# Crystals of space group I-4: calculated minimum direct gap and elastic constant C12

The following table reports calculated minimum direct gap and elastic constant C12 for 6 crystals of space group I-4, obtained with r2SCAN in VASP 6.6.1.

```
crystal,minimum direct gap (eV),C12 (GPa)
AlSbO4,3.9,-9.0
BeSO4,8.1,-22.2
CdCuAgSiSe4,0.7,54.8
BPO4,8.5,-39.5
In2CdTe4,1.3,18.5
BeTeO4,3.7,-9.8
```

A higher elastic constant C12 is, for most of the crystals, accompanied by a smaller minimum direct gap. For AlSbO4 and BeTeO4 the trend is reversed: AlSbO4 has the higher elastic constant C12 of the two (−9.0 GPa against −9.8 GPa), while its minimum direct gap is larger (3.9 eV against 3.7 eV). The minimum direct gap ranges from 0.7 eV for CdCuAgSiSe4 to 8.5 eV for BPO4.